# Table of lattice parameter b and lattice parameter a: crystals of space group Pmc2_1 that contain arsenic

The table lists lattice parameter b and lattice parameter a for 8 crystals of space group Pmc2_1 that contain arsenic, calculated with PBEsol in the unnamed code. Unlike the other columns, mean atomic mass is taken from the formula rather than calculated.

| crystal | b (Å) | mean atomic mass (u) | a (Å) |
|---|---|---|---|
| MnCrAs2 | 6.0799 | 64 | 3.25 |
| VCrAs2 | 6.1509 | 63 | 3.25 |
| GaInAs2 | 7.1895 | 84 | 4.13 |
| GaInAsN | 6.5256 | 68 | 3.81 |
| GaInAsP | 7.0528 | 73 | 4.06 |
| AlInAs2 | 7.1713 | 73 | 4.14 |
| GaAlAs2 | 6.9169 | 62 | 4.00 |
| GaInSbAs | 7.4523 | 95 | 4.27 |

Mean lattice parameter a: 4.08 Å for the 5 crystals that contain indium, 3.50 Å for the rest. As lattice parameter a rises, lattice parameter b mostly rises too. Against this tendency, the lattice parameter a of AlInAs2 exceeds that of GaInAs2 (4.14 Å against 4.13 Å), while its lattice parameter b is smaller: 7.1713 Å against 7.1895 Å.

Some of these crystals exist only on paper, and calculations like these do not show which can be made.